## Calculated volume per atom and net spin moment per atom of crystals that contain manganese

The table below gives the volume per atom and net spin moment per atom of 11 crystals that contain manganese, as calculated with PBE in VASP 6.6.1. The values of mean atomic mass are taken from the formula of each crystal and were not calculated.

| crystal | mean atomic mass (u) | volume per atom (Å³) | net moment per atom (μB) |
|---|---|---|---|
| ScMnB3C (Pbam) | 24.1 | 8.40 | 0.000 |
| Mn3Co3Ni4 (P4mm) | 57.6 | 10.98 | 1.154 |
| Mn3AsC (Pm-3m) | 50.3 | 11.04 | 0.586 |
| Y3Mn8C6 (Fmmm) | 45.8 | 11.14 | 0.000 |
| Y2Mn2AlB2 (C2/c) | 48.0 | 14.73 | 0.000 |
| MnAl12Fe (Amm2) | 31.0 | 15.20 | 0.000 |
| Mn5CuSe6 (R-3) | 67.7 | 18.69 | 1.746 |
| La2Mn3Si4Ge2 (Cmcm) | 63.7 | 18.73 | 0.472 |
| Sr2Mn3Ge5 (Ibam) | 70.3 | 19.94 | 0.923 |
| Mn3ZnCd2Te6 (P312) | 101.7 | 26.09 | 1.172 |
| CaMnI2F2 (R-3m) | 64.5 | 34.14 | 0.833 |

A similar net spin moment per atom, 1.154 μB for Mn3Co3Ni4 and 1.172 μB for Mn3ZnCd2Te6, is accompanied here by a distinct difference in mean atomic mass, 57.6 u as compared with 101.7 u. A tendency is apparent: the mean atomic mass is mostly higher in those crystals where the net spin moment per atom is larger. The tendency does not hold for Mn3Co3Ni4 and CaMnI2F2. With a net spin moment per atom of 1.154 μB, Mn3Co3Ni4 lies above CaMnI2F2 at 0.833 μB, yet the mean atomic mass of Mn3Co3Ni4 is lower, with 57.6 u against 64.5 u. The mean net spin moment per atom is 0.195 μB for the 3 crystals that contain carbon, as against 0.787 μB for the rest of the table.